Table of density and mean nearest-neighbour distance for crystals of space group P3m1

The calculations used PBEsol as implemented in VASP. They were carried out for 7 crystals of space group P3m1. The table gives the resulting density and mean nearest-neighbour distance. Mean atomic masses come from the formulas alone. No calculation was needed for them.

```
crystal,density (g/cm³),mean nearest-neighbour distance (Å),mean atomic mass (u)
ZnCdHgSe3,6.431,2.546,102.55
Hf5NbAl2C4,10.276,2.343,90.61
Ga8AsN7,6.066,1.983,45.67
ScIn5N6,6.375,2.139,58.59
InBSbN,6.327,1.892,65.35
ScAlB2N4,3.452,1.668,18.70
AlIn2As2P,4.760,2.505,72.91
```

The table shows a tendency. A higher mean atomic mass usually comes with a higher density. An exception appears with AlIn2As2P and ScIn5N6. With 72.91 u, AlIn2As2P has the higher mean atomic mass, while ScIn5N6 has 58.59 u. The density of AlIn2As2P, 4.760 g/cm³, is lower than the 6.375 g/cm³ of ScIn5N6. The heavier atoms of AlIn2As2P would raise its density. Their larger volume lowers it more. The volumes per atom are 25.432 Å³ for AlIn2As2P and 15.263 Å³ for ScIn5N6. This accounts for AlIn2As2P being the less dense crystal. The highest density in the table belongs to Hf5NbAl2C4, with 10.276 g/cm³. The lowest belongs to ScAlB2N4, with 3.452 g/cm³.